# Crystals of space group Cmcm: minimum optical phonon frequency, formation energy, band gap and longitudinal speed of sound from calculation

Listed here are 13 crystals of space group Cmcm together with their minimum optical phonon frequency, formation energy, band gap and longitudinal speed of sound, which were obtained from PBEsol calculations in VASP.

| crystal | min. optical phonon at Γ (cm⁻¹) | formation energy (eV/atom) | band gap (eV) | longitudinal speed of sound (km/s) |
|---|---|---|---|---|
| CsAg2Br3 | 13 | −0.923 | 2.1 | 1.925 |
| CsLiO | 55 | −1.370 | 1.6 | 2.870 |
| BaSn | 58 | −0.742 | 0.0 | 3.092 |
| LaPt | 60 | −1.113 | 0.0 | 3.349 |
| KCuS2 | 19 | −0.555 | 0.7 | 3.535 |
| K2AgP | 72 | −0.340 | 1.1 | 3.583 |
| CaSn | 53 | −0.706 | 0.0 | 4.058 |
| AlSb | 65 | 0.007 | 0.0 | 4.254 |
| Ag2SiO3 | 17 | −1.421 | 1.0 | 4.258 |
| YGa | 98 | −0.697 | 0.0 | 4.853 |
| Ti3Ru | 123 | −0.364 | 0.0 | 6.000 |
| NbSi | 185 | −0.648 | 0.0 | 7.105 |
| ScSi | 187 | −0.906 | 0.0 | 7.752 |

Moving to entries with a higher longitudinal speed of sound, one usually finds that the minimum optical phonon frequency is higher as well. An exception is Ag2SiO3: its longitudinal speed of sound (4.258 km/s) is higher than that of LaPt (3.349 km/s), yet its minimum optical phonon frequency, 17 cm⁻¹, is lower than that of LaPt (60 cm⁻¹).

The band gaps reported here were obtained with PBEsol, which usually gives smaller values than are measured.